# Results for point defects in crystals that contain caesium: distance to the site's neighbours and change in volume per atom

Here we summarize PET-MAD-S 1.6 calculations in UPET 0.3.1 of the distance to the site's neighbours and change in volume per atom for 10 point defects in crystals that contain caesium.

| crystal | crystal structure | defect | mean distance to neighbours (Å) | change in volume (%) |
|---|---|---|---|---|
| Cs2SnCl6 | Fm-3m | 25% Ba | 3.545 | −4.265 |
| Cs2LiIrC6N6 | Fm-3m | Rb-doped, cell of 32 atoms | 3.834 | −0.437 |
| CsRbPtI6 | F-43m | Ba-doped, cell of 36 atoms | 3.895 | −1.139 |
| CsOs2O6 | Fd-3m | Ba-doped, cell of 36 atoms | 2.961 | −1.031 |
| CsBC7 | Amm2 | 3.57% P | 1.690 | 3.555 |
| Cs3Sb2Cl9 | P321 | Te-doped, cell of 28 atoms | 2.872 | 1.985 |
| Cs2SiSe4 | C2/m | Ga-doped, cell of 28 atoms | 2.415 | 0.016 |
| Cs2P3 | Fmmm | K-doped, cell of 30 atoms | 3.521 | −1.353 |
| CsBi2 | cubic Laves | 6.25% Sb | 3.390 | −0.672 |
| Cs2Te3 | Cmc2_1 | 12.5% Ba | 3.709 | −4.071 |

The distance to the site's neighbours and the change in volume per atom tend to move in opposite directions, so a larger distance to the site's neighbours usually comes with a smaller change in volume per atom. Compare Rb-doped Cs2LiIrC6N6 and K-doped Cs2P3. The distance to the site's neighbours is larger for Rb-doped Cs2LiIrC6N6 (3.834 Å against 3.521 Å), but the change in volume per atom of Rb-doped Cs2LiIrC6N6 is larger (−0.437 % against −1.353 %), contrary to the trend. In this table, Ba-doped CsRbPtI6 has the largest distance to the site's neighbours, at 3.895 Å, and CsBC7 with 3.57% P the smallest, at 1.690 Å.